# Calculated degree of spin polarisation near the Fermi level, density of states near the Fermi level and net spin moment per atom of crystals of space group P-3m1

We calculated the degree of spin polarisation near the Fermi level, density of states near the Fermi level and net spin moment per atom for 11 crystals of space group P-3m1 with LDA in SIESTA 5.4.2. The results are given in the table. The calculations started from structures that had been relaxed with PBE. The mean atomic mass needed no calculation of the kind described above, since it followed from the formula alone.

| crystal | degree of spin polarisation (%) | DOS within 0.2 eV of the Fermi level (states/eV per atom) | net moment per atom (μB) | mean atomic mass (u) |
|---|---|---|---|---|
| MnNi2O3 | 22.9 | 0.94 | 1.099 | 37 |
| VCuS2 | 81.3 | 1.02 | 0.463 | 45 |
| Fe2Si | 28.6 | 0.70 | 0.705 | 47 |
| MnCo2RuSi2 | 48.3 | 0.57 | 0.812 | 55 |
| CoCu | 45.5 | 0.64 | 0.774 | 61 |
| MnCo2RuGe2 | 60.1 | 0.52 | 0.838 | 70 |
| Co2Ru3 | 22.2 | 1.58 | 0.342 | 84 |
| MnCo2RuSn2 | 49.9 | 0.50 | 0.864 | 85 |
| Cu2Ru3 | 0.5 | 1.59 | 0.054 | 86 |
| NiPd5 | 35.8 | 1.93 | 0.306 | 98 |
| MnCo2RuPb2 | 33.1 | 0.58 | 0.902 | 115 |

Reading down the column, we found the largest net spin moment per atom for MnNi2O3 (1.099 μB) and the smallest net spin moment per atom for Cu2Ru3 (0.054 μB). On the whole, the net spin moment per atom was smaller where the density of states near the Fermi level was higher. For MnNi2O3 compared with MnCo2RuSi2, the tendency was reversed. The density of states near the Fermi level was 0.94 states/eV per atom against 0.57 states/eV per atom, while the net spin moment per atom was 1.099 μB against 0.812 μB, so MnNi2O3 had the higher density of states near the Fermi level and still the larger net spin moment per atom. We also recorded an exception for MnCo2RuPb2 against MnCo2RuGe2. With density of states near the Fermi level values of 0.58 states/eV per atom and 0.52 states/eV per atom, MnCo2RuPb2 was the one with the higher density of states near the Fermi level, but its net spin moment per atom (0.902 μB) was larger than that of MnCo2RuGe2 (0.838 μB). Taking only the 5 crystals that contain manganese, we obtained a mean net spin moment per atom of 0.903 μB, compared with 0.441 μB for all others.